Calculated values of the effective hole masses are given below for 8 crystals that contain yttrium. They were obtained with PBE, using VASP. The structures used here had previously been relaxed with PBEsol. The mean atomic mass given in the table is not a result of the calculations but follows directly from the formula.

```
crystal	structure	hole mass (mₑ)	mean atomic mass (u)
YSc2InN4	Cccm	0.4	43.71
YSc2AlN4	P1	0.6	32.73
YScInN3	P3m1	0.6	48.45
YScGaN3	P3m1	0.6	40.93
YScO3	P3m1	0.9	36.37
YNbO4	P2_1	1.8	40.97
YScTaNbO8	P2	2.0	44.64
YScNb2O8	P2	2.4	37.31
```

At one end of the range lies YScNb2O8, with an effective hole mass of 2.4 mₑ, and at the other end lies YSc2InN4, with an effective hole mass of 0.4 mₑ. Within this set of crystals, the effective hole mass shows no evident dependence on the mean atomic mass. Although YScGaN3 and YNbO4 hardly differ in the mean atomic mass, at 40.93 u and 40.97 u, a clear difference is seen in the effective hole mass, at 0.6 mₑ and 1.8 mₑ. Of the crystals listed, 3 contain niobium. Their mean effective hole mass is 2.1 mₑ, against 0.6 mₑ for the others.